Calculated formation energy, density and volume per atom of crystals of space group Cmmm

The table lists the formation energy, density and volume per atom of 10 crystals of space group Cmmm, calculated with MACE-MPA-0 in MACE. The column of mean atomic mass depends only on the formula of each crystal, not on the calculations.

```
crystal     mean atomic mass (u)  formation energy (eV/atom)  density (g/cm³)  volume per atom (Å³)
TiNb                        70.4                      0.0366             6.65                  17.6
AlW7                       164.2                      0.0014            17.24                  15.8
NbW7                       172.5                     -0.0269            17.61                  16.3
TiW3                       149.8                     -0.0346            15.46                  16.1
LaAl2                       64.3                     -0.3328             4.55                  23.5
Ir3RuSi8                    75.2                     -0.4542             8.00                  15.6
MgCdSn2Se4                  86.3                     -0.6067             5.68                  25.2
HfTiSe4                     90.4                     -1.0676             6.00                  25.0
BaSrO4                      48.2                     -2.0215             4.93                  16.2
Hf3SiO8                     57.6                     -3.3773             8.37                  11.4
```

NbW7 has the highest density in the table, 17.61 g/cm³. The lowest value, 4.55 g/cm³, belongs to LaAl2. In general, the density is higher where the mean atomic mass is higher. Contrary to this tendency, the density of MgCdSn2Se4 (5.68 g/cm³) is lower than that of Hf3SiO8 (8.37 g/cm³), even though the mean atomic mass of MgCdSn2Se4 (86.3 u) is higher than that of Hf3SiO8 (57.6 u). For MgCdSn2Se4, the heavier atoms are more than offset by a larger volume per atom, 25.2 Å³ compared with 11.4 Å³ for Hf3SiO8, and MgCdSn2Se4 is consequently less dense than Hf3SiO8. HfTiSe4 and Ir3RuSi8 also run counter to the tendency. Although HfTiSe4 has the higher mean atomic mass, at 90.4 u compared with 75.2 u, its density of 6.00 g/cm³ is lower than the 8.00 g/cm³ of Ir3RuSi8. The lower density of HfTiSe4 relative to Ir3RuSi8, despite its heavier atoms, follows from its volume per atom: 25.0 Å³ for HfTiSe4 compared with 15.6 Å³ for Ir3RuSi8. The 3 crystals in the table that contain tungsten differ in mean density from the others: 16.77 g/cm³ compared with 6.31 g/cm³.